## Elastic constant C33, transverse speed of sound, volume per atom and Young's modulus for a set of crystals of two elements

The data set covers 16 crystals of two elements. For each of them the table gives the elastic constant C33, transverse speed of sound, volume per atom and Young's modulus, calculated with PBE in SIESTA 5.4.2.

| crystal | structure | C33 (GPa) | transverse speed of sound (km/s) | volume per atom (Å³) | Young's modulus (GPa) |
|---|---|---|---|---|---|
| Mg3Sb2 | P-3m1 | 78 | 2.05 | 27.0 | 44 |
| PdO | P4_2/mmc | 317 | 2.12 | 13.0 | 98 |
| Mg3As2 | P-3m1 | 85 | 2.16 | 22.0 | 43 |
| TiH2 | I4/mmm | 154 | 2.24 | 7.2 | 55 |
| CuH | wurtzite | 173 | 2.27 | 8.0 | 94 |
| BaO2 | I4/mmm | 105 | 2.47 | 17.2 | 85 |
| CaCu5 | P6/mmm | 183 | 2.54 | 15.3 | 108 |
| GaF3 | R-3c | 122 | 3.17 | 12.1 | 98 |
| NiO | R-3m | 281 | 3.27 | 9.2 | 191 |
| NiRu | P4/mmm | 325 | 3.33 | 12.4 | 308 |
| GaP | R-3m | 165 | 3.47 | 21.4 | 114 |
| Si3Sn | P3m1 | 162 | 3.56 | 24.2 | 109 |
| GaN | R-3m | 381 | 3.96 | 12.5 | 215 |
| Ti2Al3 | R-3m | 224 | 3.98 | 17.0 | 138 |
| NbO2 | P4_2/mnm | 341 | 4.04 | 12.0 | 249 |
| TiN | NiAs type | 628 | 5.21 | 9.7 | 370 |

- Of all the crystals here, TiN has the highest Young's modulus (370 GPa) and Mg3As2 the lowest Young's modulus (43 GPa).
- Most crystals with a higher elastic constant C33 also come out with a higher Young's modulus.
- Compare PdO with GaP. With 317 GPa against 165 GPa, PdO has a higher elastic constant C33, yet its Young's modulus of 98 GPa is lower than the 114 GPa of GaP.